Calculated change in volume per atom and distance to the site's neighbours for point defects in crystals that contain zirconium

This section looks at 16 point defects in crystals that contain zirconium. For each of them, the change in volume per atom and distance to the site's neighbours were calculated with SevenNet-0, using SevenNet 0.13.0.

| crystal | crystal structure | defect | change in volume (%) | mean distance to neighbours (Å) |
|---|---|---|---|---|
| ZrO2 | P4_2/nmc | 25% P | 41.25 | 2.49 |
| BaZrS3 | Pnma | 25% Bi | 3.97 | 2.75 |
| Sr2ZrRuO6 | I4/m | 16.7% F | 3.15 | 2.29 |
| Zr2TiPdSi4 | Pm | 12.5% Ga | 2.30 | 2.72 |
| Zr2Ta5C7 | R-3m | F-doped, cell of 42 atoms | 1.05 | 2.51 |
| ZrHf3N4 | Pm-3m | C-doped, cell of 32 atoms | 0.50 | 2.26 |
| ZrTi3Si4 | Pm | Sc-doped, −2.4% biaxial strain in the (100) plane, cell of 32 atoms | -0.03 | 2.71 |
| ZrHfN2 | P-6m2 | O-doped, cell of 36 atoms | -0.04 | 2.33 |
| Rb2Zr3OF12 | R-3m | Tl-doped, cell of 36 atoms | -0.07 | 2.90 |
| ZrHfTiN3 | P3m1 | 11.1% Sc | -0.34 | 2.26 |
| ZrSn3S8 | R-3m | P-doped, cell of 24 atoms | -0.39 | 2.60 |
| ZrTiO4 | Pmc2_1 | Cl-doped, cell of 24 atoms | -0.42 | 2.56 |
| ZrCo2 | cubic Laves | 25% Hf | -0.44 | 2.89 |
| ZrTiN2 | R-3m | 14.3% V | -0.53 | 2.18 |
| La2Zr2O7 | Fd-3m | Hf-doped, cell of 44 atoms | -0.57 | 2.53 |
| Zr2SN2 | P6_3/mmc | F-doped, cell of 40 atoms | -1.14 | 2.97 |

Looking at the change in volume per atom, the two ends of the range are ZrO2 with 25% P with 41.25 % and F-doped Zr2SN2 with -1.14 %. No clear tendency links the change in volume per atom to the distance to the site's neighbours in these results.